# Surface energy and electron affinity calculated for films that contain aluminium

Calculations with PBEsol, run in GPAW 26.7.0, gave the surface energy and electron affinity of 10 films that contain aluminium, which are listed in the table.

```
crystal            crystal structure    film  surface energy (J/m²)  electron affinity (eV)
AlHO2(001)                      Pa-3  11.9 Å                    1.0                   2.740
AlGa4SbAs4(010)                   Cm   4.1 Å                    0.6                   3.744
AlGa2SbAs2(11-20)               P3m1   4.1 Å                    0.5                   3.748
NbAlO4(100)                     C2/m   5.8 Å                    0.7                   3.914
Al3GaS6(010)                      Cm   3.6 Å                    0.5                   4.110
AlGa2BAs4(11-20)                P3m1   9.6 Å                    0.4                   4.182
InAlN2(010)                   Pmc2_1  11.5 Å                    1.6                   4.234
AlInCu2O4(010)                  C2/m   6.1 Å                    0.9                   4.315
Al4GaAs5(010)                   Imm2  10.1 Å                    0.8                   4.530
Al3AsP2(11-20)                  P3m1   9.8 Å                    0.9                   4.759
```

InAlN2(010) gave the highest surface energy of all the crystals listed (1.6 J/m²), and AlGa2BAs4(11-20) gave the lowest surface energy (0.4 J/m²). Comparing the electron affinity with the surface energy gave no clear pattern for the crystals in the table. Splitting the table gave a mean surface energy of 0.6 J/m² for the 5 crystals that contain gallium and of 1.0 J/m² for the rest.